**Calculated maximum atomic spin moment and maximum gap near the Fermi level of point defects in crystals that contain bromine**

We calculated the maximum atomic spin moment and maximum gap near the Fermi level of 6 point defects in crystals that contain bromine with HSE06, using VASP, and the results are listed below. Before running these calculations, we relaxed all structures with PBE.

```
crystal      crystal structure                                                                      defect  max. spin moment of an atom (μB)  max. gap near the Fermi level (eV)
CsBr                    I4/mmm         Se-doped, −1.5% biaxial strain in the (001) plane, cell of 32 atoms                              0.51                               2.648
Na4BrCl3                  Immm                          8.33% Se, −0.75% biaxial strain in the (100) plane                              0.51                               3.000
CsAlBr4                   Pnma                                           Br interstitial, cell of 25 atoms                              0.49                               2.903
KBr                       R-3m         Te-doped, −2.4% biaxial strain in the (111) plane, cell of 32 atoms                              0.47                               2.755
CaPdBr6                    R-3                                                  Ag-doped, cell of 32 atoms                              0.17                               0.545
Cs2Rb2BrCl3               Pmm2  Rb interstitial, +0.8% biaxial strain in the (100) plane, cell of 33 atoms                              0.03                               5.203
```

Sorting by maximum atomic spin moment does not bring any clear order into maximum gap near the Fermi level for this set.